# Crystals of space group C2/m: band gap and effective electron mass

For 6 crystals of space group C2/m, the table gives the band gap and effective electron mass as calculated with AM05 using SIESTA 5.4.2. Structural relaxation preceded these calculations and used r2SCAN.

| crystal | band gap (eV) | electron mass (mₑ) |
|---|---|---|
| HfSi3O8 | 3.33 | 0.862 |
| Tl2CO3 | 2.27 | 0.498 |
| HfSn3O8 | 1.79 | 0.268 |
| Ba2LaNbO6 | 3.05 | 0.750 |
| Mg2Zn2SiSnO8 | 2.01 | 0.308 |
| Rb12IBr10Cl | 3.91 | 0.337 |

The largest band gap is found for Rb12IBr10Cl and the smallest for HfSn3O8, with 3.91 eV and 1.79 eV. As a rule, the effective electron mass is larger where the band gap is larger, with some exceptions. Rb12IBr10Cl has a larger band gap than Ba2LaNbO6 (3.91 eV against 3.05 eV). Its effective electron mass, at 0.337 mₑ, is nevertheless smaller than the 0.750 mₑ of Ba2LaNbO6.

Some of these crystals exist only on paper, and calculations of this kind do not show which of them can be made.